Computed transverse speed of sound and bulk modulus for crystals that contain sulfur

Using SevenNet at the SevenNet-0 level, we obtained the transverse speed of sound and bulk modulus of 13 crystals that contain sulfur, as listed below.

```
crystal          transverse speed of sound (km/s)  bulk modulus (GPa)
In2SeS (Pmn2_1)                             1.419                  24
Pb2SeS (R-3m)                               1.660                  46
Ga2Se2S (Cm)                                1.839                  24
Mn2TeS (C2/m)                               1.881                  46
Nb4S5O5 (P-1)                               1.901                  36
GaCdCuS3 (Cc)                               2.208                  62
Zn4Se3S (P-43m)                             2.215                  61
GaWS4 (C2/m)                                2.314                  65
Mg3Se2S (I-4m2)                             2.517                  48
Ge2SeS (R-3m)                               2.573                  57
KVS2 (R3m)                                  2.698                  51
V4FeS8 (F-43m)                              2.948                  74
Mg3ZnS4 (Pm-3m)                             3.396                  72
```

Among the crystals listed, the highest transverse speed of sound is found for Mg3ZnS4, at 3.396 km/s, while In2SeS has the lowest, at 1.419 km/s. There is a clear tendency for the bulk modulus to be higher in crystals whose transverse speed of sound is higher. Exceptions do occur. Mg3Se2S has a higher transverse speed of sound than GaCdCuS3 (2.517 km/s against 2.208 km/s), yet its bulk modulus is lower (48 GPa against 62 GPa).